# Calculated band gaps of crystals that contain oxygen

This table covers 9 crystals that contain oxygen. The columns give band gaps, calculated with WC in ABINIT. The structures used here come from a relaxation with PBE. That step came first. The column for mean atomic mass is not a result of the calculations. It is taken from the formula.

<table>
<tr><th>crystal</th><th>structure</th><th>mean atomic mass (u)</th><th>band gap (eV)</th></tr>
<tr><td>Na2MgC2O6</td><td>R-3</td><td>17.30</td><td>4.43</td></tr>
<tr><td>SrZrAl2O6</td><td>R32</td><td>32.88</td><td>3.49</td></tr>
<tr><td>SrZrHfSnO6</td><td>R3m</td><td>57.20</td><td>3.21</td></tr>
<tr><td>ZrHfGe2O8</td><td>C222</td><td>45.25</td><td>2.73</td></tr>
<tr><td>HfSnO4</td><td>P-42_1m</td><td>60.20</td><td>2.27</td></tr>
<tr><td>HfSnO4</td><td>P-4m2</td><td>60.20</td><td>1.69</td></tr>
<tr><td>GeSnO4</td><td>Cmmm</td><td>42.56</td><td>0.54</td></tr>
<tr><td>TaFeGePbO6</td><td>F-43m</td><td>61.26</td><td>0.37</td></tr>
<tr><td>Ba2RuSnO6</td><td>P4/mmm</td><td>59.04</td><td>0.00</td></tr>
</table>

The band gap is largest for Na2MgC2O6 (4.43 eV) and smallest for Ba2RuSnO6 (0.00 eV). Where the mean atomic mass is higher, the band gap is mostly smaller. Compare SrZrHfSnO6 and GeSnO4. For SrZrHfSnO6, the mean atomic mass is 57.20 u, for GeSnO4 it is 42.56 u. So the mean atomic mass of SrZrHfSnO6 is higher. But the band gap of SrZrHfSnO6, 3.21 eV, is larger than that of GeSnO4, 0.54 eV. Compare HfSnO4 (P-42_1m) and TaFeGePbO6. The mean atomic mass is 60.20 u and 61.26 u, nearly equal. The band gap is 2.27 eV and 0.37 eV, clearly different. Split the table by whether the crystals contain zirconium. The 3 that do have a mean band gap of 3.14 eV. The others have a mean of 1.55 eV.

WC usually gives band gaps below the measured values.